Table of ionisation energy, minimum direct gap and surface energy for films with (11-20) faces

This table lists ionisation energy, minimum direct gap and surface energy for 9 films with (11-20) faces. All values were calculated with PBEsol in Quantum ESPRESSO 7.5.

```
crystal            crystal structure    film  ionisation energy (eV)  minimum direct gap (eV)  surface energy (J/m²)
GaIn2P3(11-20)                  P3m1   8.1 Å                    5.29                      1.5                   0.67
Zn2SeS(11-20)                    R3m   3.9 Å                    5.94                      2.6                   0.36
Zn2TeS(11-20)                   P3m1   8.1 Å                    5.49                      2.0                   0.21
CdPbSeS(11-20)                   R3m   4.0 Å                    5.14                      2.1                   0.19
In2AsP(11-20)                    R3m   4.2 Å                    5.23                      1.7                   0.50
In2AsN(11-20)                    R3m   5.8 Å                    4.84                      0.6                   0.55
KTlBr2(11-20)                  P-3m1   4.5 Å                    5.59                      3.5                   0.16
MgZn2O3(11-20)                  P3m1   6.5 Å                    5.75                      1.8                   1.15
AlGa2InSb4(11-20)               P3m1  11.0 Å                    4.77                      1.0                   0.45
```

The minimum direct gap ranges from 0.6 eV for In2AsN(11-20) to 3.5 eV for KTlBr2(11-20). A higher surface energy tends to go with a smaller minimum direct gap. MgZn2O3(11-20) and AlGa2InSb4(11-20) run against this tendency. The surface energy of MgZn2O3(11-20) is higher, at 1.15 J/m² against 0.45 J/m². Yet its minimum direct gap is larger, at 1.8 eV against 1.0 eV. For the 4 crystals that contain indium, the minimum direct gap averages 1.2 eV. For all others it averages 2.4 eV.